## Data for crystals of two elements: Fermi velocity and maximum atomic spin moment

In the table below, 9 crystals of two elements are listed together with their Fermi velocity and maximum atomic spin moment, which were calculated with PBE+SOC using Elk 10.4.9. The structures used here were obtained beforehand by relaxation with PBEsol. The mean atomic mass is determined by the formula alone and does not come from the calculations.

```
crystal           mean Fermi velocity (×10⁵ m/s)  max. spin moment of an atom (μB)  mean atomic mass (u)
EuH2 (fluorite)                              1.1                               6.6                    51
CuRh (WC type)                               2.6                               0.0                    83
MnAl (CsCl type)                             2.6                               1.8                    41
CoCu (WC type)                               2.9                               1.6                    61
MnNi (CsCl type)                             2.9                               3.4                    57
MnZn (CsCl type)                             3.1                               2.8                    60
TiSi2 (fluorite)                             3.4                               0.0                    35
MnAu (CsCl type)                             5.3                               3.8                   126
MnS (rock salt)                              5.7                               3.9                    43
```

No clear relation between the maximum atomic spin moment and the Fermi velocity is seen in this table.